For 13 crystals of space group F-43m, we calculated the Fermi velocity and density of states near the Fermi level with r2SCAN, using VASP, and collect the results here. Geometries were relaxed with PBE before the runs reported here. Mean atomic masses come from the chemical formulas, not from the calculations.

| crystal | mean atomic mass (u) | mean Fermi velocity (×10⁵ m/s) | DOS within 0.2 eV of the Fermi level (states/eV per atom) |
|---|---|---|---|
| TiCu2Ag | 70.7 | 3.21 | 0.832 |
| MnAlNiSn | 64.8 | 4.87 | 0.431 |
| MnGaNiPt | 94.6 | 4.91 | 0.629 |
| CoRe2Si | 114.9 | 4.13 | 0.405 |
| AlCu2Ag | 65.5 | 12.92 | 0.258 |
| AgAu2Sn | 155.1 | 9.79 | 0.273 |
| MnCoNiSi | 50.2 | 5.23 | 0.348 |
| MnCoNiPb | 94.9 | 7.60 | 0.225 |
| NiCuAgSn | 87.2 | 8.56 | 0.392 |
| MnCoNiSn | 72.8 | 7.39 | 0.236 |
| MnCoNiGe | 61.3 | 6.33 | 0.261 |
| MnAlCoSn | 64.9 | 5.33 | 0.274 |
| CuAgPdSn | 99.1 | 10.68 | 0.316 |

On the whole, entries whose Fermi velocity is higher show a lower density of states near the Fermi level. Despite a Fermi velocity of 10.68 ×10⁵ m/s, higher than the 7.39 ×10⁵ m/s of MnCoNiSn, CuAgPdSn has a density of states near the Fermi level of 0.316 states/eV per atom, which is higher than the 0.236 states/eV per atom of MnCoNiSn. The 5 crystals that contain silver have a mean Fermi velocity of 9.03 ×10⁵ m/s, the others 5.72 ×10⁵ m/s. Down the group, the Fermi velocity rises at every step: MnCoNiSi 5.23 ×10⁵ m/s, MnCoNiGe 6.33 ×10⁵ m/s, MnCoNiSn 7.39 ×10⁵ m/s, MnCoNiPb 7.60 ×10⁵ m/s.